**A table of crystals of two elements with their Young's modulus, minimum optical phonon frequency, bulk modulus and elastic constant C13**

Here we collect 8 crystals of two elements together with their Young's modulus, minimum optical phonon frequency, bulk modulus and elastic constant C13. Every value was calculated with EAM, using LAMMPS.

```
crystal	structure	Young's modulus (GPa)	min. optical phonon at Γ (cm⁻¹)	bulk modulus (GPa)	C13 (GPa)
CoNi8	I4/mmm	216.3	176	179.72	148
WMo2	I4/mmm	347.3	163	299.80	204
Ni2Au	I4/mmm	85.8	147	141.26	138
Ni2Cu7	P-31m	148.5	96	147.65	88
Al5Ni	R-3c	107.1	93	103.17	69
Ni2Pd	P-3m1	142.6	84	144.45	92
Au5Pd3	I4/mmm	100.0	56	175.60	162
Al3Cu5	P-6m2	37.0	-81	103.74	66
```

The minimum optical phonon frequency is highest for CoNi8, at 176 cm⁻¹, and lowest for Al3Cu5, at -81 cm⁻¹. In most of the table, the minimum optical phonon frequency grows with the Young's modulus, so that a higher Young's modulus tends to come with a higher minimum optical phonon frequency. Ni2Pd and Ni2Au go against this. Although Ni2Pd has the higher Young's modulus of the two (142.6 GPa and 85.8 GPa), its minimum optical phonon frequency of 84 cm⁻¹ is lower than the 147 cm⁻¹ of Ni2Au. The mean minimum optical phonon frequency is 119 cm⁻¹ for the 5 crystals that contain nickel and 46 cm⁻¹ for all the others. A negative phonon frequency in a table like this one is the usual way of writing an imaginary frequency. Such a frequency indicates that the structure is unstable in the form in which it was computed.